Table of bulk modulus, transverse speed of sound and density for crystals of space group Imm2

I calculated the bulk modulus, transverse speed of sound and density of 14 crystals of space group Imm2 with SevenNet-0, using SevenNet, and collected the results in the table below.

| crystal | bulk modulus (GPa) | transverse speed of sound (km/s) | density (g/cm³) |
|---|---|---|---|
| TaMoN2 | 318.52 | 2.998 | 11.7 |
| HfSiGePbO8 | 189.66 | 3.475 | 7.7 |
| YSc2In2N5 | 173.57 | 3.711 | 6.2 |
| AlGaCu2O4 | 161.62 | 3.222 | 5.5 |
| NaLaSn2O6 | 134.05 | 2.944 | 6.2 |
| Mg2Zn2CdO5 | 114.71 | 2.809 | 4.7 |
| YNbO4 | 92.09 | 2.287 | 3.0 |
| Mg2Cu3O5 | 75.63 | 1.958 | 4.8 |
| AlGa3InP5 | 72.36 | 2.760 | 3.8 |
| Al4BSb2As3 | 71.14 | 2.616 | 4.2 |
| In3AsPN | 60.54 | 1.825 | 5.5 |
| AlGa3InAs5 | 54.90 | 2.239 | 4.9 |
| AlIn2SbAs2 | 46.10 | 1.879 | 4.9 |
| GaIn4Sb4As | 37.74 | 1.564 | 5.4 |

I find the highest transverse speed of sound for YSc2In2N5 (3.711 km/s) and the lowest transverse speed of sound for GaIn4Sb4As (1.564 km/s). Most crystals with a higher bulk modulus also come out with a higher transverse speed of sound. This does not hold for TaMoN2 and YSc2In2N5: TaMoN2 has the higher bulk modulus of the two, 318.52 GPa against 173.57 GPa, and still the lower transverse speed of sound, 2.998 km/s against 3.711 km/s. The mean transverse speed of sound comes to 2.025 km/s over the 5 crystals that contain arsenic, and to 2.907 km/s over all others. Not every crystal here is known to be makeable. The calculations do not settle this, and some of the structures exist only on paper.